**Calculated mean nearest-neighbour distance, density of states near the Fermi level and work function of films with (001) faces**

In this example we look at 15 films with (001) faces. For each of them the table gives the mean nearest-neighbour distance, density of states near the Fermi level and work function, all calculated with r2SCAN using VASP 6.6.1.

| crystal | crystal structure | film | mean nearest-neighbour distance (Å) | DOS within 0.2 eV of the Fermi level (states/eV per atom) | work function (eV) |
|---|---|---|---|---|---|
| CuS2(001) | Pa-3 | 8.6 Å | 2.1467 | 0.628 | 5.29 |
| NiB(001) | Cmcm | 10.4 Å | 1.9281 | 0.271 | 5.27 |
| In2Ni3Sb2(001) | C2/m | 14.9 Å | 2.5315 | 0.367 | 3.90 |
| PtGe(001) | Pnma | 12.1 Å | 2.4828 | 0.309 | 4.70 |
| ZrSi(001) | Pnma | 10.6 Å | 2.5744 | 0.639 | 3.88 |
| TiIrSi2(001) | P2_1/m | 18.1 Å | 2.4208 | 0.477 | 4.99 |
| LaSi(001) | Pnma | 9.0 Å | 2.7773 | 0.781 | 3.23 |
| MoO2(001) | P4_2/mnm | 6.7 Å | 1.9164 | 0.205 | 4.13 |
| In(001) | I4/mmm | 11.3 Å | 3.3264 | 0.493 | 4.10 |
| TiTa2C3(001) | Immm | 18.7 Å | 2.1725 | 0.302 | 4.00 |
| Ba2IrO4(001) | I4/mmm | 13.2 Å | 2.2283 | 0.521 | 2.16 |
| ReW2(001) | Fmmm | 19.9 Å | 2.6829 | 0.800 | 5.00 |
| PaC2(001) | I4/mmm | 15.2 Å | 1.6837 | 0.923 | 4.39 |
| TiAl2(001) | I4_1/amd | 18.1 Å | 2.7244 | 0.408 | 4.34 |
| Nb2VCN2(001) | I4/mmm | 20.0 Å | 2.0931 | 0.521 | 2.95 |

Sorting the table by mean nearest-neighbour distance leaves the values of density of states near the Fermi level in no recognisable order, so the two appear unrelated in this set.